Calculated density and lattice parameter a of crystals with the Heusler structure

We ran PET-OMat-S calculations in UPET on 12 crystals with the Heusler structure and collected their density and lattice parameter a in the table below. No calculation is needed for the mean atomic mass: it follows from the chemical formula.

| crystal | density (g/cm³) | mean atomic mass (u) | a (Å) |
|---|---|---|---|
| NaLi2As | 2.8 | 27.95 | 6.4334 |
| AlCo2Mo | 7.8 | 60.20 | 5.8850 |
| MnCo2Ge | 8.6 | 61.36 | 5.7356 |
| Ga2CoCu | 8.5 | 65.48 | 5.8937 |
| Ni2AgGe | 9.3 | 74.47 | 5.9683 |
| Ni2CuSb | 9.4 | 75.67 | 5.9799 |
| MnNi2Hg | 11.1 | 93.23 | 6.0700 |
| LaMgAg2 | 6.6 | 94.74 | 7.2597 |
| Eu2CdHg | 8.5 | 154.23 | 7.8330 |
| TmInAu2 | 13.6 | 169.42 | 6.9228 |
| LuInAu2 | 13.8 | 170.93 | 6.8989 |
| Ta2OsW | 18.4 | 183.99 | 6.4250 |

If you sort by density, you will see the mean atomic mass climb along with it for most of the crystals, though not for every one. An exception to watch for is MnCo2Ge. Its density of 8.6 g/cm³ is above the 6.6 g/cm³ of LaMgAg2, and still its mean atomic mass (61.36 u) is lower than that of LaMgAg2 (94.74 u).

Although the atoms of LaMgAg2 are heavier, it is the less dense of the two because they take up more room, with a volume per atom of 23.9 Å³ against 11.8 Å³ for MnCo2Ge. Density is the mean atomic mass divided by the volume per atom, so this fully accounts for it. Of all the entries, Ta2OsW has the highest density, at 18.4 g/cm³, and NaLi2As has the lowest, at 2.8 g/cm³.